## Crystals of space group Pmmm, with calculated degree of spin polarisation near the Fermi level and density of states near the Fermi level

This entry recorded the degree of spin polarisation near the Fermi level and density of states near the Fermi level of 14 crystals of space group Pmmm. All values were calculated at the PBEsol level with VASP.

| crystal | degree of spin polarisation (%) | DOS within 0.2 eV of the Fermi level (states/eV per atom) |
|---|---|---|
| SrCaZrVO6 | 93 | 0.26 |
| ErScC4 | 78 | 0.95 |
| Fe2Ni3Au3 | 75 | 1.25 |
| CoNiCu2 | 67 | 1.20 |
| Co3Pd3Si2 | 67 | 0.95 |
| MnFe2Ni4Pd | 59 | 0.90 |
| Ni3Pd2Pt3 | 43 | 1.66 |
| Fe2CoNi2Pt3 | 42 | 0.64 |
| Mn2CoNi | 38 | 1.37 |
| NiPd2Pt2Ge | 37 | 0.88 |
| SrCaMn2O5 | 33 | 0.13 |
| MnFeCo2 | 20 | 1.29 |
| Fe7Ni | 12 | 1.19 |
| Al4Co2NiAg | 3 | 0.43 |

The density of states near the Fermi level ranged from 0.13 states/eV per atom for SrCaMn2O5 to 1.66 states/eV per atom for Ni3Pd2Pt3. Between the degree of spin polarisation near the Fermi level and the density of states near the Fermi level, the table revealed no consistent tendency.